**Band gaps for crystals that contain oxygen**

We calculated band gaps for 10 crystals that contain oxygen. The method was PBE. The program was CP2K 2026.2. The results are listed below. The crystal structures were relaxed with PBEsol before these calculations. The mean atomic mass is not a result of the calculations. It follows from the formula.

```
crystal,band gap (eV),mean atomic mass (u)
V2O3 (R-3m),0.000,30.0
TiRu2PbO6 (R3),0.000,55.3
HgGeO3 (C2/m),0.000,64.2
La4CuPtO8 (Cmmm),0.000,67.3
Ca2Ta2O7 (Fd-3m),2.380,50.4
BaCaW2O8 (I-4),4.342,56.1
K2W3O9 (P-3m1),0.000,55.3
Zn2MoSiO7 (Cm),2.345,33.3
Sr2TiO4 (I4/mmm),2.022,41.0
TaNbAl2Pb4O12 (I4/mmm),1.091,67.4
```

Ca2Ta2O7 and Zn2MoSiO7 share almost the same band gap: 2.380 eV against 2.345 eV. Their mean atomic mass differs clearly: 50.4 u against 33.3 u. Sorting by band gap gives no clear order in mean atomic mass.